### Crystals that contain potassium and their calculated Young's modulus and bulk modulus

Calculated values of the Young's modulus and bulk modulus are reported for 14 crystals that contain potassium. All calculations were performed with GPAW 26.7.0 at the LDA level.

| crystal | structure | Young's modulus (GPa) | bulk modulus (GPa) |
|---|---|---|---|
| KAuCl4 | I4/mcm | 8 | 22.2 |
| K2Te | antifluorite | 20 | 16.9 |
| K2Se | antifluorite | 24 | 20.6 |
| K2TeCl6 | Fm-3m | 27 | 23.8 |
| KSnBi | P6_3mc | 34 | 24.3 |
| K2Li2TeS | Imma | 38 | 26.8 |
| K2O | antifluorite | 43 | 38.2 |
| K2Li2SeS | Imma | 48 | 32.8 |
| KSnP | P6_3mc | 55 | 35.2 |
| KLaO2 | R-3m | 105 | 78.8 |
| KYO2 | R-3m | 149 | 98.5 |
| KScO2 | R-3m | 185 | 119.6 |
| KNbO2 | P6_3/mmc | 264 | 168.7 |
| KScTi2O6 | Fm-3m | 280 | 209.5 |

Among the crystals listed, KScTi2O6 exhibits the highest Young's modulus, at 280 GPa, while KAuCl4 exhibits the lowest, at 8 GPa. Crystals with a higher Young's modulus tend to show a higher bulk modulus as well. One counterexample is found in K2Te, whose Young's modulus is higher than that of KAuCl4 (20 GPa against 8 GPa) while its bulk modulus is lower (16.9 GPa against 22.2 GPa). In the series KScO2 185 GPa, KYO2 149 GPa, KLaO2 105 GPa, where a single element is replaced by the next member down its group, the Young's modulus decreases at every step.